**Films that contain phosphorus, calculated mean nearest-neighbour distance and surface energy**

Calculated values of mean nearest-neighbour distance and surface energy for 14 films that contain phosphorus follow. Method: PET-OMAD-S. Program: UPET.

\begin{tabular}{lrrrr}
\hline
crystal & crystal structure & film & mean nearest-neighbour distance (Å) & surface energy (J/m²) \\
\hline
Ga2PN(11-20) & P3m1 & 3.5 Å & 1.94 & 0.41 \\
CoWP(001) & Pnma & 13.4 Å & 2.24 & 2.61 \\
Al5AsP4(100) & Imm2 & 3.9 Å & 2.31 & 0.81 \\
Al4GaAs2P3(100) & Imm2 & 4.0 Å & 2.32 & 0.74 \\
Sr2Cu6P5(101) & I4/mmm & 4.1 Å & 2.35 & 0.88 \\
AlGa2AsP2(11-20) & P3m1 & 5.9 Å & 2.35 & 0.86 \\
Ga2AsP(010) & Cm & 17.6 Å & 2.36 & 0.69 \\
Al6SbAs3P2(010) & Cm & 18.1 Å & 2.41 & 0.90 \\
GaInAsP(11-20) & R3m & 6.2 Å & 2.43 & 0.61 \\
CdSnP2(11-20) & R3m & 4.2 Å & 2.46 & 0.50 \\
TaNbP2(010) & Imm2 & 8.4 Å & 2.46 & 2.90 \\
BaGaCuP2(100) & I-4m2 & 4.0 Å & 2.46 & 0.69 \\
InP(110) & zinc blende & 16.6 Å & 2.53 & 0.69 \\
CsCd4P3(11-20) & R-3m & 8.7 Å & 2.68 & 0.44 \\
\hline
\end{tabular}

No clear link between surface energy and mean nearest-neighbour distance appears here. The surface energy ranges from 0.41 J/m² for Ga2PN(11-20) to 2.90 J/m² for TaNbP2(010).